### Oxygen vacancies, gap between filled and empty levels and defect formation energy

Below are gap between filled and empty levels and defect formation energy of 19 oxygen vacancies, calculated with PBE using GPAW.

```
crystal	crystal structure	defect	gap between filled and empty levels (eV)	defect formation energy (eV)
BaSnO3	Cmmm	O vacancy (site 1 of 2), −1.2% biaxial strain in the (110) plane, cell of 29 atoms	0.3	3.77
ZrTi2Pb3O9	Pmm2	O vacancy (site 6 of 6), cell of 29 atoms	0.5	5.01
MgZn2O3	Cmc2_1	O vacancy (site 3 of 3), cell of 23 atoms	1.5	4.65
Zn3CdO4	P3m1	O vacancy (site 4 of 4), cell of 31 atoms	0.2	3.83
GeSn3O8	Cmmm	O vacancy (site 1 of 3), cell of 23 atoms	1.0	3.85
YTaO4	P2/c	O vacancy (3-fold site), cell of 23 atoms	1.0	6.49
Nb2O5	C2/c	O vacancy (next to 2 Nb), cell of 27 atoms	0.0	5.72
TaCuO3	Cmcm	O vacancy (3-fold site), cell of 29 atoms	1.6	3.83
MgZnO2	Cm	O vacancy (site 8 of 8), cell of 31 atoms	1.4	4.16
Si3GeO8	Cmmm	O vacancy (site 3 of 3), cell of 47 atoms	2.6	5.94
LuVO4	I4_1/a	O vacancy, cell of 23 atoms	0.0	4.87
SiGeO4	P2_12_12	O vacancy (next to 1 Ge and 2 Si), cell of 23 atoms	2.7	5.21
MgZn5O6	P3m1	O vacancy (site 3 of 6), cell of 35 atoms	0.6	5.21
Mg2ZnCdO4	P4/mmm	O vacancy (next to 4 Mg and 2 Zn), cell of 31 atoms	1.4	5.04
ZnH2O2	–	O vacancy, sheet, cell of 34 atoms	2.4	3.32
AlInO3	R32	O vacancy (2-fold site), cell of 39 atoms	1.4	4.94
Ba3ZrSnO7	I4mm	O vacancy (next to 1 Sn and 1 Zr), cell of 23 atoms	0.8	4.46
ZnSiO3	Imm2	O vacancy (site 2 of 4), cell of 29 atoms	1.8	4.11
Ba2TiPbO6	Fm-3m	O vacancy, cell of 29 atoms	0.8	2.21
```

The defect formation energy of the O vacancy in BaSnO3 and the O vacancy in TaCuO3 is nearly the same, 3.77 eV vs 3.83 eV, while the gap between filled and empty levels is 0.3 eV vs 1.6 eV. There is no clear relation between the defect formation energy and the gap between filled and empty levels in this table. Only neutral defects are considered, and their energies assume atoms are exchanged with the pure elements.